**Table of volume per atom and density, crystals with the antifluorite structure**

The table holds calculated volume per atom and density of 11 crystals with the antifluorite structure. Method: HISS. Program: the unnamed code. The column for mean atomic mass is not a result of the calculations. It is taken from the formula.

```
crystal  volume per atom (Å³)  mean atomic mass (u)  density (g/cm³)
In2Ag                  24.324                 112.5            7.680
In2Au                  23.417                 142.2           10.084
Cd2Si                  21.946                  84.3            6.379
Cd2Pt                  21.763                 140.0           10.680
In2Pd                  21.629                 112.0            8.600
Mg2Si                  21.145                  25.6            2.008
In2Rh                  20.759                 110.8            8.867
Cd2Cu                  20.621                  96.1            7.741
Zn2Si                  16.905                  52.9            5.201
Al2Co                  14.360                  37.6            4.351
Be2Si                  12.198                  15.4            2.092
```

Where the volume per atom is larger, the mean atomic mass is mostly higher too. Cd2Si does not follow this. Its volume per atom is larger than that of In2Pd, 21.946 Å³ against 21.629 Å³. Yet its mean atomic mass is lower: 84.3 u against 112.0 u. Of the crystals in the table, 4 contain indium. Mean volume per atom of this group: 22.532 Å³. Mean volume per atom of the others: 18.420 Å³. The volume per atom is almost equal for Cd2Si (21.946 Å³) and Cd2Pt (21.763 Å³). The mean atomic mass is not: 84.3 u for Cd2Si, 140.0 u for Cd2Pt.